# Calculated band gaps of crystals that contain aluminium

I used GPAW with PBEsol to calculate the band gaps of 10 crystals that contain aluminium, and the table lists the results. The crystal structures were relaxed beforehand with a different method, PBE. I obtained the mean atomic mass from the formula, not from the calculations.

```
crystal,structure,mean atomic mass (u),band gap (eV)
Al4Bi2SbP,P3m1,85,0.0
AlCoCuAs,Pmn2_1,56,0.0
TiAl3,I4/mmm,32,0.0
AlGa3SbN3,P3m1,50,0.0
Al3GaIn4N8,Pm,45,0.7
Al5GaWO12,P1,31,3.0
Al2GaInAs2P2,R3m,56,0.8
Al3CoPtRh,P4mm,73,0.0
NaAlO2,Fd-3m,20,1.4
Al2GaInS6,Cm,43,1.2
```

Of the crystals in the table, 5 contain gallium. Their mean band gap is 1.1 eV, compared with 0.3 eV for the remaining ones. Where one crystal has a higher mean atomic mass than another, its band gap is in most cases smaller. The tendency does not hold for Al2GaInAs2P2 and TiAl3. The mean atomic mass is 56 u for Al2GaInAs2P2 and 32 u for TiAl3, so it is higher for Al2GaInAs2P2, whereas the band gap of Al2GaInAs2P2 (0.8 eV) is larger than that of TiAl3 (0.0 eV).